Volume per atom and density of crystals of space group I-4m2

For 10 crystals of space group I-4m2, we calculate the volume per atom and density with PBE, running the calculations in VASP 6.6.1, and collect the results in the table below. Unlike the other columns, the mean atomic mass needs no calculation beyond the formula itself.

```
crystal    volume per atom (Å³)  density (g/cm³)  mean atomic mass (u)
Al2GaSb3                   30.2            4.484                  81.5
Ga3In2P5                   23.0            4.288                  59.4
NbAl2Ga                    15.9            5.657                  54.1
TiWMo2Si8                  13.7            6.528                  54.0
YAlIn2N4                   12.5            6.644                  50.2
LuTaSi2O8                  11.0            6.785                  45.0
FeSbO4                     12.8            5.226                  40.3
NbFeO4                     12.5            4.696                  35.5
ZrTi2NbO8                  12.2            4.617                  34.0
ScAl2N3                    11.9            3.273                  23.5
```

The largest volume per atom belongs to Al2GaSb3 (30.2 Å³) and the smallest to LuTaSi2O8 (11.0 Å³). Crystals with a higher mean atomic mass mostly have a larger volume per atom as well. With a mean atomic mass of 45.0 u, LuTaSi2O8 outranks NbFeO4 at 35.5 u. Its volume per atom, however, comes out smaller: 11.0 Å³ for LuTaSi2O8 against 12.5 Å³ for NbFeO4. The 3 crystals that contain gallium have a mean volume per atom of 23.0 Å³, while the others average 12.4 Å³.